**Crystals that contain barium: elastic constant C33 and Young's modulus**

Each row gives the calculated elastic constant C33 and Young's modulus of one of 13 crystals that contain barium (PET-OMAD-S, UPET 0.3.1).

| crystal | structure | C33 (GPa) | Young's modulus (GPa) |
|---|---|---|---|
| BaIF | P4/nmm | 29 | 33.88 |
| BaLi2Ga2 | I4/mmm | 49 | 36.63 |
| BaNaP | P-62m | 68 | 47.37 |
| BaLiAs | P-6m2 | 65 | 51.46 |
| Ba2HgH6 | I4/mmm | 45 | 51.81 |
| BaSrIN | R3m | 71 | 52.98 |
| BaS3 | P-42_1m | 66 | 59.55 |
| Ba2HfSe4 | I4/mmm | 97 | 63.23 |
| BaSiF6 | R-3m | 127 | 68.55 |
| BaZnAsF | P4/nmm | 68 | 72.32 |
| BaCuSF | P4/nmm | 98 | 79.91 |
| Ba3In2Cl2O5 | I4/mmm | 87 | 82.80 |
| BaRh2P2 | I4/mmm | 118 | 124.80 |

The Young's modulus is highest for BaRh2P2, at 124.80 GPa, and lowest for BaIF, at 33.88 GPa. The elastic constant C33 mostly rises with the Young's modulus: a higher Young's modulus tends to come with a higher elastic constant C33. Compare Ba3In2Cl2O5 and BaSiF6: the Young's modulus is 82.80 GPa against 68.55 GPa, so higher for Ba3In2Cl2O5, but the elastic constant C33 of Ba3In2Cl2O5, 87 GPa, is lower than the 127 GPa of BaSiF6.